We calculated the band gap, volume per atom and density of 8 crystals of space group P3m1 with PBE+D3, using CP2K 2026.2. The results are given in the table.

```
crystal     band gap (eV)  volume per atom (Å³)  density (g/cm³)
AlBN2                4.09                 8.215             3.33
Al2GaN3              2.90                10.841             4.23
Al2GaP3              1.61                20.571             2.91
ZnSiAsP              0.00                20.575             4.02
Al2GaAs3             1.03                23.348             4.13
AlIn2AsP2            0.49                25.072             4.34
Hg2SeS               0.00                27.789             7.65
Cd2Hg2TeS3           0.00                28.071             6.28
```

The volume per atom tends to fall as the band gap rises. AlIn2AsP2 and ZnSiAsP go against this tendency. The band gap of AlIn2AsP2 is larger (0.49 eV against 0.00 eV), yet its volume per atom is larger (25.072 Å³ against 20.575 Å³). Averaged over the 5 crystals that contain aluminium, the volume per atom is 17.609 Å³. The other crystals average 25.478 Å³.